The table lists the energy above the bulk, density of states near the Fermi level and net spin moment per atom of 6 sheets that contain iron, all calculated with rVV10 in VASP 6.6.1.

| crystal | form | energy above the bulk (J/m²) | DOS within 0.2 eV of the Fermi level (states/eV per atom) | net moment per atom (μB) |
|---|---|---|---|---|
| FeBr2 | single layer | 0.29 | 1.004 | 1.333 |
| MnFePBr | 4 layers | 0.56 | 0.678 | 0.983 |
| FeI2 | 2 layers | 0.31 | 1.140 | 1.333 |
| Fe2P2Se3S3 | single layer | 0.36 | 0.637 | 0.767 |
| FeClO | 3 layers | 0.33 | 0.997 | 1.331 |
| CdFeBr4 | single layer | 0.27 | 0.595 | 0.667 |

Where the density of states near the Fermi level was higher, the net spin moment per atom was usually larger too.